The following table presents calculated values of the gap between filled and empty levels and maximum atomic spin moment for 6 point defects in crystals that contain rubidium. The calculations were performed in CP2K with PBE. Structural relaxation had been carried out beforehand with r2SCAN, and the resulting structures were used without further change.

```
crystal,crystal structure,defect,gap between filled and empty levels (eV),max. spin moment of an atom (μB)
RbLuO2,R-3m,"H interstitial, cell of 29 atoms",0.000,0.2
RbCa2AsSe,I-4m2,"P-doped, cell of 25 atoms",0.000,0.8
Rb2SnBr3Cl3,Fmm2,"Cl interstitial, cell of 37 atoms",0.287,0.5
RbNiCl3,P6_3/mmc,"Cl vacancy, cell of 29 atoms",0.313,1.4
Rb2MnS2,Ibam,"S vacancy, cell of 29 atoms",0.338,4.8
CsRbKCrF6,F-43m,"Cs-on-Rb antisite, cell of 40 atoms",2.674,3.0
```

The gap between filled and empty levels and the maximum atomic spin moment tend to increase together: crystals with a larger gap between filled and empty levels mostly show a larger maximum atomic spin moment. Compared with P-doped RbCa2AsSe, the Cl interstitial in Rb2SnBr3Cl3 has the larger gap between filled and empty levels (0.287 eV against 0.000 eV) and nevertheless the smaller maximum atomic spin moment (0.5 μB against 0.8 μB), contrary to the tendency.